The following values of density, Young's modulus, transverse speed of sound and Poisson's ratio were computed for 11 crystals that contain molybdenum. All calculations were performed with MACE-MPA-0 in MACE.

```
crystal    structure  density (g/cm³)  Young's modulus (GPa)  transverse speed of sound (km/s)  Poisson's ratio
CrMoN2      P6_3/mmc            7.835                    497                              4.96           0.2898
MoTe2O9        P-3m1            4.880                    254                              4.59           0.2347
Ta2WMoSi8       C222            8.642                    391                              4.27           0.2426
WMoN2           Pmm2           12.956                    544                              4.03           0.2937
W2MoTeO12         P1            5.774                    174                              3.66           0.1215
CoRu5Mo2        Amm2           11.228                    373                              3.60           0.2821
Mo3Ge          Pm-3n            9.765                    254                              3.11           0.3426
NbMo2           Fmmm            9.588                    241                              3.05           0.3541
Ta2Mo3          C2/m           12.931                    263                              2.75           0.3490
Pt2WMo          Pmm2           18.186                    356                              2.73           0.3091
Al7Ir3WMo       P312            9.854                    182                              2.64           0.3250
```

The Poisson's ratio and the transverse speed of sound are seen to move in opposite directions in most cases, so that crystals with a higher Poisson's ratio tend to show a lower transverse speed of sound. Exceptions do occur. For CrMoN2, a Poisson's ratio of 0.2898 is found together with a transverse speed of sound of 4.96 km/s, and for W2MoTeO12, a Poisson's ratio of 0.1215 together with a transverse speed of sound of 3.66 km/s. Thus CrMoN2 has the higher Poisson's ratio, but its transverse speed of sound is higher.